## A look at density and formation energy in crystals that contain bismuth

Here are 9 crystals that contain bismuth with their density and formation energy. Every value comes from a SevenNet-l3i5 calculation run in SevenNet.

| crystal | structure | density (g/cm³) | formation energy (eV/atom) |
|---|---|---|---|
| Ni6Sn2BiSb | Pmm2 | 9.381 | -0.0984 |
| Cs3Bi2Br9 | P-3m1 | 4.299 | -1.3573 |
| AlBiO3 | R-3c | 8.556 | -2.0680 |
| TiAlBi2O6 | Fm-3m | 8.416 | -1.9881 |
| Cu4BiAs3S4 | Pm | 5.401 | -0.1592 |
| KBiO3 | R-3c | 6.343 | -1.0860 |
| GaInBiP | Cm | 5.973 | -0.0926 |
| Lu2BiN | P4/nmm | 10.878 | -1.3013 |
| LiBi | CsCl type | 7.660 | -0.3516 |

Of all the crystals here, Lu2BiN has the highest density (10.878 g/cm³) and Cs3Bi2Br9 the lowest (4.299 g/cm³). Knowing the formation energy of a crystal here tells you little about its density.